Maximum atomic spin moment, defect formation energy, maximum shift of a host atom and outward shift of the neighbours: results for indium vacancies

For 8 indium vacancies, we calculated maximum atomic spin moment, defect formation energy, maximum shift of a host atom and outward shift of the neighbours with PBE in GPAW. The results are in the table.

```
crystal      crystal structure                                             defect  max. spin moment of an atom (μB)  defect formation energy (eV)  max. shift of a host atom (Å)  mean outward shift of neighbours (Å)
In2CdSe4                 P-42m                       In vacancy, cell of 27 atoms                              0.08                         3.284                          1.005                                  −0.7
LiInSe2                 Pna2_1                       In vacancy, cell of 31 atoms                              0.18                         4.009                          0.995                                  −0.5
Ba4In2Te2S5             P4/mbm                       In vacancy, cell of 25 atoms                              0.28                         4.304                          0.300                                  −0.2
GaInSe2                      –                In vacancy, sheet, cell of 31 atoms                              0.14                         2.821                          0.779                                   0.0
GaInTe2                      –  In vacancy (site 2 of 2), sheet, cell of 35 atoms                              0.12                         2.361                          0.869                                   0.1
Al3InP4                   Amm2                       In vacancy, cell of 31 atoms                              0.13                         3.131                          0.785                                   0.2
AlInCdO4                   R3m                       In vacancy, cell of 27 atoms                              0.27                         8.008                          0.289                                   0.2
ScIn3O6                     R3         In vacancy (site 1 of 3), cell of 29 atoms                              0.33                         8.257                          0.319                                   0.2
```

The defect formation energy and the maximum atomic spin moment mostly go together: a higher defect formation energy usually means a larger maximum atomic spin moment. The In vacancy in In2CdSe4 and the In vacancy in GaInSe2 break the trend. With 3.284 eV, the defect formation energy of the In vacancy in In2CdSe4 is higher than the 2.821 eV of the In vacancy in GaInSe2. The maximum atomic spin moment of the In vacancy in In2CdSe4 is smaller, though: 0.08 μB against 0.14 μB. The defects are neutral. Their energies are for atoms exchanged with the pure elements.